We calculated the density of states near the Fermi level and Fermi velocity of 16 crystals of four elements. The method was PW91, and the program was FLEUR MaX-R8.1. The crystal structures were relaxed beforehand with PBEsol. Note one point about the mean atomic mass. It is taken from the formula, not calculated.

| crystal | structure | DOS within 0.2 eV of the Fermi level (states/eV per atom) | mean Fermi velocity (×10⁵ m/s) | mean atomic mass (u) |
|---|---|---|---|---|
| TiVCN | P3m1 | 0.80 | 2.137 | 31.21 |
| TiNbCN | P3m1 | 0.72 | 2.440 | 41.70 |
| TiTaCN | P3m1 | 0.73 | 2.579 | 63.71 |
| AlCoNiRh | I-4m2 | 1.01 | 2.585 | 61.88 |
| TiAlCoCu | P4mm | 0.70 | 3.011 | 49.33 |
| ScZrTaV | Pmm2 | 1.05 | 3.180 | 92.02 |
| TaNbCN | P3m1 | 0.60 | 3.374 | 74.97 |
| TaRuWMo | F-43m | 0.77 | 3.981 | 140.45 |
| NbCoRhRu | Pmmm | 0.89 | 4.044 | 88.95 |
| TaVCN | P-6m2 | 0.48 | 4.652 | 64.48 |
| ZnPdRuPb | P4mm | 0.42 | 4.836 | 120.02 |
| InBAsP | Pmm2 | 0.26 | 4.957 | 57.88 |
| GaSbAsN | Pmm2 | 0.24 | 5.619 | 70.10 |
| MnAgPtPb | F-43m | 0.43 | 5.969 | 141.27 |
| ZrHfGeN | R3m | 0.42 | 5.977 | 89.09 |
| MnGaAgPt | F-43m | 0.45 | 6.447 | 106.90 |

- Crystals with a higher Fermi velocity mostly have a lower density of states near the Fermi level. There are exceptions.
- TiNbCN and ScZrTaV are a counterexample. With 3.180 ×10⁵ m/s against 2.440 ×10⁵ m/s, ScZrTaV has the higher Fermi velocity. But its density of states near the Fermi level is higher: 1.05 states/eV per atom, against 0.72 states/eV per atom for TiNbCN.
- The same happens with NbCoRhRu and TiAlCoCu. Here NbCoRhRu has the higher Fermi velocity (4.044 ×10⁵ m/s, while TiAlCoCu has 3.011 ×10⁵ m/s). Still, NbCoRhRu has the higher density of states near the Fermi level: 0.89 states/eV per atom against 0.70 states/eV per atom.
- The density of states near the Fermi level shows no steady trend along TiVCN 0.80 states/eV per atom, TiNbCN 0.72 states/eV per atom, TiTaCN 0.73 states/eV per atom, even though only one element changes down a group.
- The density of states near the Fermi level ranges from 0.24 states/eV per atom for GaSbAsN to 1.05 states/eV per atom for ScZrTaV.
- The density of states near the Fermi level averages 0.87 states/eV per atom over the 3 crystals that contain cobalt. Over the other crystals it averages 0.57 states/eV per atom.